For 14 films with (010) faces that contain sulfur, the surface energy and electron affinity were calculated with PBEsol, using VASP, and the results are collected in the table.

| crystal | crystal structure | film | surface energy (J/m²) | electron affinity (eV) |
|---|---|---|---|---|
| Hg2SeS(010) | Cm | 8.5 Å | 0.2 | 4.648 |
| AlGaS3(010) | C2/m | 7.2 Å | 0.2 | 4.262 |
| ZnHg2Te2S(010) | Imm2 | 8.8 Å | 0.2 | 4.375 |
| BaAg2SnS4(010) | I222 | 10.7 Å | 0.3 | 4.164 |
| InBiS3(010) | P2_1/m | 3.9 Å | 0.3 | 3.803 |
| SrSnS3(010) | Pnma | 3.9 Å | 0.3 | 3.944 |
| Sb2TeSeS(010) | P2_1/m | 8.1 Å | 0.3 | 3.840 |
| Ge2TeS(010) | Cm | 9.9 Å | 0.4 | 4.161 |
| Zn2SeS(010) | Pmc2_1 | 6.7 Å | 0.4 | 3.767 |
| Zn3HgS4(010) | Cm | 5.8 Å | 0.4 | 3.918 |
| Ga2SeS2(010) | Cc | 13.1 Å | 0.4 | 4.601 |
| MgZn2CdS4(010) | Cm | 9.8 Å | 0.5 | 3.760 |
| LiGaS2(010) | Pna2_1 | 11.8 Å | 0.5 | 3.488 |
| Zn5SeS4(010) | Cm | 5.7 Å | 0.5 | 3.698 |

The largest electron affinity in this set belongs to Hg2SeS(010) (4.648 eV) and the smallest to LiGaS2(010) (3.488 eV). Crystals with a higher surface energy tend to have a smaller electron affinity. The surface energy of Ge2TeS(010) is higher than that of InBiS3(010), 0.4 J/m² compared with 0.3 J/m², and still its electron affinity is larger: 4.161 eV for Ge2TeS(010), 3.803 eV for InBiS3(010). The 3 crystals that contain mercury have a mean electron affinity of 4.314 eV, the others one of 3.953 eV.